Density, formation energy and volume per atom computed for crystals that contain gold

8 crystals that contain gold were calculated with LDA in SIESTA. The table gives their density, formation energy and volume per atom. Unlike the other columns, mean atomic mass follows directly from the formula.

| crystal | density (g/cm³) | formation energy (eV/atom) | mean atomic mass (u) | volume per atom (Å³) |
|---|---|---|---|---|
| LiAuS2 (Pnnm) | 6.18 | −0.5818 | 67.0 | 17.994 |
| Cu6AuPt (Fm-3m) | 13.22 | −0.0808 | 96.7 | 12.143 |
| InCu3Au3Sn (Pmm2) | 12.61 | 0.1781 | 126.9 | 16.712 |
| InAuI4 (P-3m1) | 7.07 | −0.6156 | 136.6 | 32.069 |
| ZnAu2Sn2Pb (R3m) | 10.77 | −0.0374 | 150.7 | 23.231 |
| Au3SnSb (P2/m) | 12.45 | 0.0576 | 166.3 | 22.171 |
| InAu5 (Pmm2) | 17.37 | −0.0440 | 183.3 | 17.519 |
| Au3PtIr2 (P4mm) | 20.94 | 0.0812 | 195.1 | 15.470 |

Of all entries, InAuI4 reaches the largest volume per atom (32.069 Å³), while Cu6AuPt has the smallest (12.143 Å³). Crystals with a larger volume per atom mostly have a lower density. The trend breaks for ZnAu2Sn2Pb and LiAuS2. Although the volume per atom of ZnAu2Sn2Pb is larger, at 23.231 Å³ against 17.994 Å³, its density of 10.77 g/cm³ is higher than the 6.18 g/cm³ of LiAuS2. ZnAu2Sn2Pb has the larger volume per atom but is still the denser of the two. The reason is its mean atomic mass: 150.7 u against 67.0 u for LiAuS2. Density is mean atomic mass over volume per atom, so the heavier atoms outweigh the extra room.